## Fermi velocity and bulk modulus across crystals that contain gallium

In this section we look at 8 crystals that contain gallium, whose Fermi velocity and bulk modulus were calculated with PBEsol in VASP and are given in the table below.

| crystal | mean Fermi velocity (×10⁵ m/s) | bulk modulus (GPa) |
|---|---|---|
| KMg2Ga (F-43m) | 6.024 | 24.2 |
| GaTlAs2 (P4/mmm) | 8.701 | 61.1 |
| LaGa3 (Cu3Au type) | 5.887 | 68.1 |
| GaCuS2 (R-3m) | 4.344 | 77.3 |
| GaAlAs2 (R-3m) | 7.362 | 83.7 |
| Ga2Cu (CdI2 type) | 10.931 | 92.8 |
| GaAlP2 (P4/mmm) | 6.016 | 103.6 |
| TiGa3 (I4/mmm) | 5.500 | 113.8 |

For these crystals, knowing the bulk modulus tells us little about the Fermi velocity, since the two are not clearly related here. The bulk modulus ranges from 24.2 GPa for KMg2Ga up to 113.8 GPa for TiGa3.